## Crystals of space group P4/nmm: Young's modulus, mean nearest-neighbour distance and elastic constant C12

The table below lists the Young's modulus, mean nearest-neighbour distance and elastic constant C12 of 12 crystals of space group P4/nmm, all calculated with PBEsol in VASP 6.6.1.

```
crystal  Young's modulus (GPa)  mean nearest-neighbour distance (Å)  C12 (GPa)
TaMoN                      464                                 2.17        228
YScN2                      333                                 2.24         92
WO3                        255                                 1.84        208
ZrSeO                      219                                 2.42        137
ThSeO                      172                                 2.62         89
LaMgBN                     144                                 1.96         98
NbAsO5                     137                                 1.72         61
ScTiSi                     134                                 2.71        107
NiIrGe                      91                                 2.39        205
LaCuSb2                     91                                 2.90         48
KCdAs                       43                                 2.99         12
MgTlBi                      28                                 3.09         28
```

The highest Young's modulus in the table belongs to TaMoN (464 GPa), and the lowest to MgTlBi (28 GPa). A higher elastic constant C12 usually goes with a higher Young's modulus in this table.

A case that does not fit is the comparison of NiIrGe (elastic constant C12 205 GPa, Young's modulus 91 GPa) with ThSeO (elastic constant C12 89 GPa, Young's modulus 172 GPa), where the higher elastic constant C12 is accompanied by a lower Young's modulus. Of the crystals in the table, 3 contain nitrogen. Their mean Young's modulus is 314 GPa, while that of the rest is 130 GPa.